# Data set: Young's modulus, density and volume per atom of crystals that contain carbon

Included here are 12 crystals that contain carbon, each with its Young's modulus, density and volume per atom. The calculations were carried out in the unnamed plane-wave code at the r2SCAN level.

```
crystal,structure,Young's modulus (GPa),density (g/cm³),volume per atom (Å³)
WMo2C3,P-6m2,648,11.0,10.365
Ti2TaNbC4,P4/mmm,534,8.1,10.696
Hf2TaNbC4,P4/mmm,518,12.0,11.769
ZrW3C4,R-3m,474,13.1,10.926
ZrHf2C2N,P-3m1,459,10.8,12.419
HfVWC2,R3m,390,12.1,12.013
TaVC,P3m1,324,10.9,12.357
Nb4Al2CN,P-3m1,296,6.6,14.233
Ti2C,Fd-3m,206,4.5,13.347
ZrTa2SiC4,P3m1,174,8.1,13.641
Ge7C,P-43m,147,5.5,19.759
Cs2PdC2,P-3m1,33,4.5,29.475
```

Crystals with a larger volume per atom generally have a lower Young's modulus, although the pattern is not without exceptions. One counter-example is Hf2TaNbC4, whose volume per atom of 11.769 Å³ is larger than the 10.926 Å³ of ZrW3C4. Even so, its Young's modulus is higher, at 518 GPa compared with 474 GPa. Taking only the 3 crystals that contain tungsten, the mean Young's modulus comes to 504 GPa. The other crystals give a mean of 299 GPa. At 648 GPa, the Young's modulus of WMo2C3 is the highest in the table, whereas that of Cs2PdC2, at 33 GPa, is the lowest.